### Crystals of three elements: maximum lasting d-shell moment and maximum instantaneous d-shell moment

For 14 crystals of three elements, the table gives the maximum lasting d-shell moment and maximum instantaneous d-shell moment as calculated with PBEsol+DMFT in w2dynamics 1.1.5 on the bands of Quantum ESPRESSO 7.5. The crystal structures were relaxed beforehand with HSE06, a different method from the one used for these values. DMFT describes the paramagnet at 600 K. Mean atomic masses come straight from the formula, not from the calculations.

| crystal | structure | max. lasting moment of a d shell (μB) | mean atomic mass (u) | max. instantaneous moment of a d shell (μB) |
|---|---|---|---|---|
| LiVO3 | R-3 | 0.02 | 21.18 | 1.5 |
| Mg4VO5 | I4/m | 2.92 | 22.82 | 3.0 |
| MgTiO3 | R-3 | 0.00 | 24.03 | 1.2 |
| MgVO3 | Cmcm | 1.01 | 24.65 | 1.6 |
| MgTi2O5 | Cmcm | 0.03 | 25.00 | 1.2 |
| V2CuO6 | P-1 | 0.80 | 29.05 | 0.9 |
| AlCuO2 | P6_3/mmc | 0.00 | 30.63 | 0.4 |
| Mn2As2O7 | C2/m | 4.87 | 33.79 | 4.9 |
| CoSnO3 | R-3 | 2.89 | 45.13 | 2.9 |
| NbInO4 | P2/c | 0.02 | 45.29 | 1.4 |
| LaNbS4 | C2/c | 0.00 | 60.01 | 1.6 |
| AlGaRu | Fdd2 | 0.01 | 65.92 | 1.4 |
| TiPtGe | half-Heusler | 0.03 | 105.19 | 1.6 |
| MnCd3Te4 | P-43m | 4.83 | 112.82 | 4.8 |

At the top of the range of maximum instantaneous d-shell moment is Mn2As2O7 with 4.9 μB. At the bottom is AlCuO2 with 0.4 μB. A larger maximum lasting d-shell moment mostly goes with a larger maximum instantaneous d-shell moment in this table. The tendency does not hold for V2CuO6 and LaNbS4: V2CuO6 has the larger maximum lasting d-shell moment, 0.80 μB against 0.00 μB, but a smaller maximum instantaneous d-shell moment, 0.9 μB against 1.6 μB.